## Crystals that contain fluorine and their calculated minimum direct gap and effective electron mass

The minimum direct gap and effective electron mass given here for 6 crystals that contain fluorine were obtained by calculation, with MS2 as the method and VASP as the code. Structural relaxation was carried out earlier with PBEsol, and the relaxed structures served as input for these calculations. The mean atomic mass is taken from the chemical formula and does not depend on the calculations.

\begin{tabular}{lrrr}
\hline
crystal & mean atomic mass (u) & minimum direct gap (eV) & electron mass (mₑ) \\
\hline
Na6S2ClO8F (Fm-3m) & 21.4 & 5.351 & 0.5 \\
Na6Se2ClO8F (Fm-3m) & 26.6 & 4.392 & 0.5 \\
Na6Te2ClO8F (Fm-3m) & 32.0 & 3.420 & 0.6 \\
SrSnF4 (R-3m) & 47.1 & 3.956 & 0.6 \\
Li2YTe2F (Cmmm) & 62.8 & 1.252 & 0.3 \\
K2YTe2F (Cmmm) & 73.5 & 1.723 & 0.4 \\
\hline
\end{tabular}

Comparing the columns shows that a lower mean atomic mass mostly accompanies a larger minimum direct gap, even if the pattern has exceptions. A counterexample appears with SrSnF4 and Na6Te2ClO8F: with 3.956 eV against 3.420 eV, SrSnF4 has the larger minimum direct gap, and still its mean atomic mass is higher, at 47.1 u compared with 32.0 u.